The following values of ionisation energy, band gap and electron affinity were computed for 11 films that contain antimony. All calculations were performed with PBE in CP2K 2026.2. Before the values were computed, the structures were relaxed with r2SCAN.

```
crystal            crystal structure                     film  ionisation energy (eV)  band gap (eV)  electron affinity (eV)
AlGa2Sb3(11-20)                 P3m1                    4.4 Å                     5.0            1.2                     3.8
CaMg2Sb2(10-11)                P-3m1                   10.6 Å                     5.0            1.1                     3.8
Ga4SbAsP2(11-20)                 R3m                    8.1 Å                     4.9            1.0                     3.9
AlIn2SbAs2(11-20)               P3m1                    8.6 Å                     4.8            1.0                     3.9
AlGaIn3Sb5(11-20)                R3m                    9.0 Å                     4.6            0.8                     3.8
GaIn2Sb2As(11-20)               P3m1                    8.8 Å                     4.6            0.8                     3.9
GaInSb2(11-20)                   R3m                    9.1 Å                     4.6            0.7                     3.9
Al3Ga3Sb2As4(010)                 Cm                   18.8 Å                     4.7            0.6                     4.1
AlGa2InSb4(11-20)                R3m                   11.0 Å                     4.5            0.6                     4.0
Al7Sb2As5(110)                     –  14 Å, Sb at the surface                     4.7            0.4                     4.3
Al3SbAs2(11-20)                 P3m1                    6.2 Å                     5.0            0.2                     4.8
```

If the crystals are compared pairwise, the one with the larger electron affinity mostly has the smaller band gap. Exceptions do occur. For Ga4SbAsP2(11-20), an electron affinity of 3.9 eV is found together with a band gap of 1.0 eV, and for AlGaIn3Sb5(11-20), an electron affinity of 3.8 eV together with a band gap of 0.8 eV. Thus Ga4SbAsP2(11-20) has the larger electron affinity, but its band gap is larger. Of the crystals listed, AlGa2Sb3(11-20) has the largest band gap (1.2 eV), while Al3SbAs2(11-20) has the smallest band gap (0.2 eV).